# Calculated mean nearest-neighbour distance, degree of spin polarisation near the Fermi level and net spin moment per atom of crystals of space group P2/m that contain tellurium

The table below lists the mean nearest-neighbour distance, degree of spin polarisation near the Fermi level and net spin moment per atom of 7 crystals of space group P2/m that contain tellurium, calculated with rev-vdW-DF2 in VASP.

```
crystal	mean nearest-neighbour distance (Å)	degree of spin polarisation (%)	net moment per atom (μB)
TaCrTe4	2.726	5.94	0.4
NbCrTe4	2.722	7.06	0.4
VCrTe4	2.691	67.95	0.6
PtReTe4	2.691	9.59	0.1
TaFeTe4	2.648	33.65	0.1
HfVTe2S2	2.547	59.04	0.2
VPtTe2S2	2.501	43.07	0.2
```

The largest mean nearest-neighbour distance in the table belongs to TaCrTe4 (2.726 Å), the smallest to VPtTe2S2 (2.501 Å). Compare the mean nearest-neighbour distance and degree of spin polarisation near the Fermi level columns: a larger mean nearest-neighbour distance tends to go with a lower degree of spin polarisation near the Fermi level. One pair that goes against it is VCrTe4 (mean nearest-neighbour distance 2.691 Å, degree of spin polarisation near the Fermi level 67.95 %) and VPtTe2S2 (mean nearest-neighbour distance 2.501 Å, degree of spin polarisation near the Fermi level 43.07 %). VCrTe4 has the larger mean nearest-neighbour distance, yet its degree of spin polarisation near the Fermi level is higher. A series in which one element moves down its group shows the mean nearest-neighbour distance increasing at every step: VCrTe4 2.691 Å, NbCrTe4 2.722 Å, TaCrTe4 2.726 Å.